**Data brief on crystals of two elements: minimum optical phonon frequency and lattice thermal conductivity at 300 K**

I ran rVV10 calculations in the unnamed code on 7 crystals of two elements, and the table below collects their minimum optical phonon frequency and lattice thermal conductivity at 300 K.

```
crystal	structure	min. optical phonon at Γ (cm⁻¹)	lattice thermal conductivity at 300 K (W/(m K))
WSe2	P6_3mc	10	27.27
MoTe2	P6_3mc	11	12.69
MoS2	P6_3/mmc	29	54.38
HfS2	Fd-3m	46	3.98
MoTe2	R3m	112	13.76
HfS2	R-3m	133	9.25
BN	wurtzite	476	561.55
```

Of all entries, BN shows the highest minimum optical phonon frequency, 476 cm⁻¹. At the other end is WSe2, with 10 cm⁻¹. In this table, the lattice thermal conductivity at 300 K and the minimum optical phonon frequency show no clear relation.